The table below lists the mean nearest-neighbour distance, maximum zone-centre phonon frequency without LO shift, formation energy and band gap of 13 crystals that contain tin, calculated with r2SCAN in the unnamed plane-wave code.

| crystal | mean nearest-neighbour distance (Å) | max. phonon at Γ, no LO shift (cm⁻¹) | formation energy (eV/atom) | band gap (eV) |
|---|---|---|---|---|
| Ni5AuSn6 (R-3) | 2.5526 | 253.34 | −0.19 | 0.00 |
| InCu2Sn (P-6m2) | 2.5988 | 221.07 | 0.00 | 0.00 |
| In7Au4Sn (P-43m) | 2.8457 | 146.34 | −0.28 | 0.00 |
| SnPb (R-3m) | 3.4401 | 71.99 | 0.13 | 0.00 |
| Sn5PbSe6 (C2/m) | 2.9902 | 143.58 | −0.45 | 0.00 |
| Ge4Sn (I-4m2) | 2.5256 | 277.22 | 0.04 | 0.00 |
| Ir3Sn2S2 (R-3m) | 2.4564 | 439.76 | −0.31 | 0.00 |
| Si5Ge6Sn (C2) | 2.4153 | 408.75 | 0.04 | 0.70 |
| ScNbSn2O6 (P4/mmm) | 2.1335 | 750.88 | −2.30 | 1.42 |
| ZnSnO3 (R3c) | 2.0023 | 700.36 | −1.74 | 2.00 |
| Ge3SnO8 (Immm) | 1.8979 | 855.23 | −1.79 | 2.10 |
| ZrSnO4 (Pc) | 2.0302 | 757.91 | −2.77 | 3.75 |
| SnSiO4 (I-4) | 1.6754 | 969.78 | −2.21 | 3.97 |

A higher maximum zone-centre phonon frequency without LO shift mostly goes together with a smaller mean nearest-neighbour distance in this table. One departure from the trend concerns Ir3Sn2S2 and Si5Ge6Sn. With a maximum zone-centre phonon frequency without LO shift of 439.76 cm⁻¹, Ir3Sn2S2 lies above Si5Ge6Sn at 408.75 cm⁻¹, but its mean nearest-neighbour distance, 2.4564 Å, is larger than that of Si5Ge6Sn, 2.4153 Å.